Surface energy and mean nearest-neighbour distance of films that contain silicon

For 12 films that contain silicon, the table gives surface energy and mean nearest-neighbour distance as calculated with Tersoff in LAMMPS.

| crystal | crystal structure | film | surface energy (J/m²) | mean nearest-neighbour distance (Å) |
|---|---|---|---|---|
| Si5C3(11-20) | P3m1 | 7.9 Å | 1.480 | 1.8648 |
| Si9C(100) | Imm2 | 7.3 Å | 1.250 | 2.1244 |
| Si5C(100) | Imm2 | 7.1 Å | 1.249 | 2.0005 |
| Si2C(10-10) | P-3m1 | 11.1 Å | 1.529 | 1.8951 |
| SiC2(11-20) | P3m1 | 7.3 Å | 1.241 | 1.6761 |
| SiC7(11-20) | P3m1 | 6.6 Å | 0.704 | 1.5758 |
| Si2C3(001) | C2/m | 12.7 Å | 2.317 | 1.6720 |
| SiO2(10-10) | P3_121 | 11.6 Å | 2.523 | 1.6265 |
| SiC(100) | Pmma | 6.0 Å | 1.017 | 1.7585 |
| Si3C(110) | Imm2 | 9.7 Å | 2.155 | 1.8776 |
| Si7C(11-20) | R3m | 9.1 Å | 0.800 | 2.1605 |
| Si4C(11-20) | R3m | 7.0 Å | 0.740 | 2.0907 |

In this table, mean nearest-neighbour distance and surface energy show no clear relation. The surface energy ranges from 0.704 J/m² for SiC7(11-20) to 2.523 J/m² for SiO2(10-10).